The distance to the site's neighbours, change in volume per atom, substitution energy and maximum gap near the Fermi level of selenium-doped crystals that contain chlorine

We calculated the distance to the site's neighbours, change in volume per atom, substitution energy and maximum gap near the Fermi level of 10 selenium-doped crystals that contain chlorine with r2SCAN in VASP 6.6.1. The table reports the results.

| crystal | crystal structure | defect | mean distance to neighbours (Å) | change in volume (%) | substitution energy (eV) | max. gap near the Fermi level (eV) |
|---|---|---|---|---|---|---|
| K4Na4AsPCl2 | Pm | Se-doped, cell of 24 atoms | 3.2447 | -0.6 | 0.58 | 0.63 |
| Cu3TeS3Cl | R3m | Se-doped, cell of 32 atoms | 2.3624 | 0.3 | 1.70 | 0.83 |
| KFeCl4 | P2_1/c | Se-doped, cell of 24 atoms | 2.2845 | -0.1 | 2.53 | 0.87 |
| CuCl | zinc blende | Se-doped, cell of 32 atoms | 2.2832 | 0.8 | 0.68 | 1.02 |
| TlCl | Cmcm | Se-doped, cell of 24 atoms | 3.1234 | -0.2 | 2.61 | 2.04 |
| Ca2AsCl | P3m1 | Se-doped, cell of 36 atoms | 2.8706 | -0.1 | 1.82 | 2.11 |
| Ca3AsCl3 | Pm-3m | Se-doped, cell of 28 atoms | 2.8367 | 0.6 | 2.47 | 2.29 |
| Hg3S2Cl2 | I2_13 | Se-doped, cell of 28 atoms | 2.5347 | 0.6 | -0.10 | 2.39 |
| CaCl2 | Pnnm | Se-doped, cell of 24 atoms | 2.9028 | 0.8 | 3.08 | 3.49 |
| NaCl | rock salt | Se-doped, cell of 32 atoms | 2.8998 | 1.8 | 3.77 | 4.46 |

As a rule, a larger maximum gap near the Fermi level goes with a larger change in volume per atom, though the rule need not hold for every pair. One exception is Se-doped TlCl. Its maximum gap near the Fermi level of 2.04 eV exceeds the 0.83 eV of Se-doped Cu3TeS3Cl, but its change in volume per atom (-0.2 %) is smaller than that of Se-doped Cu3TeS3Cl (0.3 %). The maximum gap near the Fermi level ranges from 0.63 eV for Se-doped K4Na4AsPCl2 to 4.46 eV for Se-doped NaCl. Only neutral defects are treated. The pure elements serve as the source and sink for the atoms exchanged.